The following table gives calculated density of states near the Fermi level and work function for 14 sheets that contain titanium. The calculations used LDA and were carried out in GPAW 26.7.0. Structural relaxation was done separately, with PBE+D3(BJ), ahead of the calculations reported here.

<table>
<tr><th>crystal</th><th>form</th><th>DOS within 0.2 eV of the Fermi level (states/eV per atom)</th><th>work function (eV)</th></tr>
<tr><td>ZrTiBr2</td><td>3 layers</td><td>0.60</td><td>4.324</td></tr>
<tr><td>TiTe2</td><td>5 layers</td><td>0.48</td><td>5.034</td></tr>
<tr><td>ZrTi2SnTe8</td><td>3 layers</td><td>0.46</td><td>5.161</td></tr>
<tr><td>TiCl3</td><td>3 layers</td><td>0.68</td><td>5.334</td></tr>
<tr><td>TiPBr</td><td>2 layers</td><td>0.20</td><td>5.620</td></tr>
<tr><td>TiSe2</td><td>parallel, Se over Se</td><td>0.30</td><td>5.625</td></tr>
<tr><td>TiSeS</td><td>single layer</td><td>0.27</td><td>5.679</td></tr>
<tr><td>ZrTiSnSe6</td><td>2 layers</td><td>0.19</td><td>5.776</td></tr>
<tr><td>TiMoSe4</td><td>3 layers</td><td>0.58</td><td>5.880</td></tr>
<tr><td>TiSnSe4</td><td>single layer</td><td>0.22</td><td>5.909</td></tr>
<tr><td>TiWSe2S2</td><td>2 layers</td><td>0.45</td><td>5.983</td></tr>
<tr><td>TiSn2Se2S4</td><td>2 layers</td><td>0.18</td><td>6.015</td></tr>
<tr><td>TiS2</td><td>4 layers</td><td>0.19</td><td>6.106</td></tr>
<tr><td>TiSnSe2S2</td><td>2 layers</td><td>0.19</td><td>6.127</td></tr>
</table>

The table shows an inverse tendency between work function and density of states near the Fermi level. A larger work function mostly comes with a lower density of states near the Fermi level. TiMoSe4 and TiPBr go against this tendency. The work function of TiMoSe4 (5.880 eV) is larger than that of TiPBr (5.620 eV), yet its density of states near the Fermi level (0.58 states/eV per atom) is higher than the density of states near the Fermi level of TiPBr (0.20 states/eV per atom).

A second exception is TiWSe2S2, which has a larger work function than ZrTiSnSe6 (5.983 eV against 5.776 eV), yet its density of states near the Fermi level is higher than that of ZrTiSnSe6 (0.45 states/eV per atom against 0.19 states/eV per atom). Group the rows into the 5 crystals that contain tin and the rest. The first group has a mean density of states near the Fermi level of 0.25 states/eV per atom, the second a mean of 0.42 states/eV per atom.